### Computed mean nearest-neighbour distance and surface energy of selected films that contain magnesium

This table lists the mean nearest-neighbour distance and surface energy of 13 films that contain magnesium, calculated with PET-OMAD-S+D3(BJ) in UPET 0.3.1.

```
crystal          crystal structure    film  mean nearest-neighbour distance (Å)  surface energy (J/m²)
MgZn3O4(010)                    Cm   4.9 Å                               1.8934                   1.50
Sr2MgB2S6(100)                C2/m   9.7 Å                               2.0791                   0.74
MgCdTe2(110)                 I-42d   9.1 Å                               2.7352                   0.50
Mg3P2(111)                   Pn-3m   3.5 Å                               2.4174                   0.84
MgSnO3(0001)                   R-3  14.1 Å                               2.0036                   1.37
MgZnO2(11-20)                 R-3m   6.1 Å                               2.0000                   2.36
Mg3ZnO4(110)                P4/mmm   8.5 Å                               2.0861                   1.38
MgS(001)                 rock salt   7.8 Å                               2.5208                   0.81
MgTe(11-20)               wurtzite  11.5 Å                               2.7283                   0.52
Sr2MgWO6(100)                 I4/m   8.3 Å                               1.9822                   1.79
Mg2Sn3O8(100)                 C2/m   9.9 Å                               1.9930                   0.86
MgO(110)                 rock salt  10.5 Å                               2.0484                   2.90
MgZnHgS3(11-20)               P3m1   6.0 Å                               2.3425                   0.68
```

- A larger mean nearest-neighbour distance goes, for most of the crystals, with a lower surface energy.
- The tendency does not hold for MgO(110) and MgZn3O4(010). Although the mean nearest-neighbour distance of MgO(110) is larger (2.0484 Å compared with 1.8934 Å), its surface energy, 2.90 J/m², is higher than that of MgZn3O4(010), 1.50 J/m².
- Of the crystals listed, MgCdTe2(110) has the largest mean nearest-neighbour distance (2.7352 Å) and MgZn3O4(010) the smallest (1.8934 Å).
- A similar mean nearest-neighbour distance does not imply a similar surface energy: Sr2MgB2S6(100) (2.0791 Å, 0.74 J/m²) and MgO(110) (2.0484 Å, 2.90 J/m²) are an example.